### Computed ionisation energy and surface energy of films that contain tantalum

Here we turn to 12 films that contain tantalum. Their ionisation energy and surface energy, as listed in the table, come from calculations with PBE performed in VASP.

| crystal | crystal structure | film | ionisation energy (eV) | surface energy (J/m²) |
|---|---|---|---|---|
| TaAgS3(110) | Cmcm | 9.9 Å | 5.583 | 0.74 |
| HfTa2O6(10-10) | P-3m1 | 6.3 Å | 4.774 | 0.55 |
| YTaO4(010) | C2/c | 5.5 Å | 7.056 | 1.23 |
| TaAs(100) | I4_1md | 3.5 Å | 4.903 | 1.60 |
| Ba2ScTaS6(11-20) | R-3 | 3.5 Å | 5.362 | 0.74 |
| Sc2TaNbO8(010) | Cmmm | 3.5 Å | 6.385 | 0.86 |
| TaSiC2(11-20) | R3m | 6.4 Å | 4.239 | 1.79 |
| LaTaN2F2(110) | Cmc2_1 | 3.7 Å | 5.508 | 0.14 |
| LuTaO4(010) | C2/c | 10.9 Å | 7.160 | 1.32 |
| LaTaSi2O8(100) | I-4m2 | 3.5 Å | 6.641 | 0.76 |
| TaWCO(11-20) | P3m1 | 6.1 Å | 4.080 | 0.74 |
| TaPO(010) | P2_1/c | 5.7 Å | 4.843 | 1.05 |

Of the crystals listed, LuTaO4(010) has the highest ionisation energy, at 7.160 eV, and TaWCO(11-20) the lowest, at 4.080 eV. Across these crystals, surface energy and ionisation energy appear to vary independently of one another.